This table collects r2SCAN+SOC results for the density and volume per atom of 6 crystals that contain germanium. I performed the calculations with the unnamed plane-wave code. The column of mean atomic masses reflects only the composition given by each formula, not the calculations.

| crystal | structure | mean atomic mass (u) | density (g/cm³) | volume per atom (Å³) |
|---|---|---|---|---|
| Nb2GeC | P6_3/mmc | 67.6 | 7.82 | 14.4 |
| TiPtGe | half-Heusler | 105.2 | 9.99 | 17.5 |
| MoSiGe | I4mm | 65.6 | 7.67 | 14.2 |
| GeO2 | P4_12_12 | 34.9 | 3.93 | 14.7 |
| W2SiGe3 | Amm2 | 102.3 | 11.60 | 14.6 |
| SiGeN2 | I-42d | 32.2 | 4.41 | 12.1 |

- I find the largest volume per atom for TiPtGe and the smallest for SiGeN2, at 17.5 Å³ and 12.1 Å³ respectively.
- In general, the volume per atom is larger where the mean atomic mass is higher, although the trend is not strict.
- Compare Nb2GeC and GeO2. The mean atomic mass of Nb2GeC is higher (67.6 u against 34.9 u), but its volume per atom is smaller (14.4 Å³ against 14.7 Å³), contrary to the tendency.